Using VASP and r2SCAN+D3(BJ), we calculated the maximum shift of a host atom, defect formation energy and maximum gap near the Fermi level for 16 point defects in crystals that contain tungsten, and the table shows the results.

| crystal | crystal structure | defect | max. shift of a host atom (Å) | defect formation energy (eV) | max. gap near the Fermi level (eV) |
|---|---|---|---|---|---|
| WMoTeS3 | P3m1 | S-on-Te antisite, cell of 24 atoms | 0.04 | -1.619 | 0.638 |
| W2TeSeS2 | P3m1 | Se-on-Te antisite, cell of 24 atoms | 0.03 | -1.087 | 0.716 |
| WMo3S8 | Pmm2 | W-on-Mo antisite (site 2 of 3), cell of 24 atoms | 0.01 | 0.201 | 0.978 |
| WMoSe4 | Pmmn | W-on-Mo antisite, cell of 24 atoms | 0.01 | 0.422 | 1.030 |
| W2Mo2Se3S5 | P3m1 | Se-on-S antisite (site 3 of 5), cell of 36 atoms | 0.05 | 0.513 | 0.875 |
| WMo3SeS7 | Cm | Se-on-S antisite (site 7 of 7), cell of 24 atoms | 0.03 | 0.522 | 0.967 |
| W2SeS3 | P-3m1 | Se-on-S antisite (site 2 of 3), cell of 36 atoms | 0.04 | 0.538 | 0.947 |
| W2Se3S | C2/m | Se-on-S antisite, cell of 24 atoms | 0.04 | 0.545 | 1.073 |
| WMoS4 | Pmma | Cu interstitial, cell of 25 atoms | 0.15 | 1.531 | 0.669 |
| WSeS | Pm | Se vacancy (site 4 of 4), cell of 23 atoms | 0.10 | 2.921 | 0.631 |
| W3MoSe7S | P3m1 | Se vacancy (site 2 of 7), cell of 35 atoms | 0.10 | 3.189 | 0.634 |
| W2MoTeS5 | Cm | S vacancy (site 1 of 5), cell of 26 atoms | 0.08 | 3.242 | 0.444 |
| WMoTeSe3 | P3m1 | Se vacancy (site 6 of 6), cell of 35 atoms | 0.14 | 3.347 | 0.308 |
| WS2 | P6_3/mmc | Ar interstitial, cell of 25 atoms | 0.37 | 3.536 | 0.854 |
| W2TeSe2S | P3m1 | Se-on-W antisite (next to 3 S and 3 Se), cell of 24 atoms | 0.17 | 5.052 | 0.386 |
| W2Mo2Se7S | Pm | Mo vacancy (next to 6 Se), cell of 23 atoms | 0.47 | 5.217 | 0.202 |

Of all the crystals here, the Se-on-S antisite in W2Se3S has the largest maximum gap near the Fermi level (1.073 eV) and the Mo vacancy in W2Mo2Se7S the smallest (0.202 eV). Look down the table and a trend appears: crystals whose maximum gap near the Fermi level is larger usually have a maximum shift of a host atom that is smaller. Not every crystal fits. The Ar interstitial in WS2 has a maximum gap near the Fermi level of 0.854 eV and the S vacancy in W2MoTeS5 one of 0.444 eV, so the maximum gap near the Fermi level of the Ar interstitial in WS2 is larger. Yet the maximum shift of a host atom of the Ar interstitial in WS2 is larger: 0.37 Å against 0.08 Å. The 5 crystals that contain tellurium have a mean maximum gap near the Fermi level of 0.498 eV, compared with 0.805 eV for the rest.